Calculated density and mean nearest-neighbour distance of crystals of space group C2/c that contain tellurium

For 10 crystals of space group C2/c that contain tellurium, the density and mean nearest-neighbour distance were calculated with PBEsol, using VASP. The results are given in the following table. The mean atomic mass required no calculation of the crystal and was obtained from the formula alone.

| crystal | density (g/cm³) | mean atomic mass (u) | mean nearest-neighbour distance (Å) |
|---|---|---|---|
| Ca2TeO5 | 4.7 | 36 | 2.030 |
| Sr2TeO5 | 5.6 | 48 | 2.067 |
| Co2Te3O8 | 5.8 | 48 | 1.948 |
| Sn2TeO5 | 6.5 | 56 | 2.014 |
| SrTe2C2N2 | 4.1 | 56 | 1.633 |
| Ba2TeO5 | 6.3 | 60 | 2.108 |
| KFeTe2 | 4.7 | 88 | 2.748 |
| Pb2TeS5 | 5.9 | 88 | 2.513 |
| Pb3Te2Se | 8.3 | 159 | 3.115 |
| Bi2Te3 | 8.0 | 160 | 2.995 |

Of the crystals in the table, Pb3Te2Se had the largest mean nearest-neighbour distance, at 3.115 Å, and SrTe2C2N2 the smallest, at 1.633 Å. A tendency was apparent for the mean nearest-neighbour distance to be larger in crystals whose mean atomic mass was higher. An exception to this tendency was SrTe2C2N2: its mean atomic mass was higher than that of Ca2TeO5 (56 u against 36 u), yet its mean nearest-neighbour distance was smaller (1.633 Å against 2.030 Å). For the series Ca2TeO5 2.030 Å, Sr2TeO5 2.067 Å, Ba2TeO5 2.108 Å, which differed only in one element taken from successive periods of the same group, the mean nearest-neighbour distance increased each time.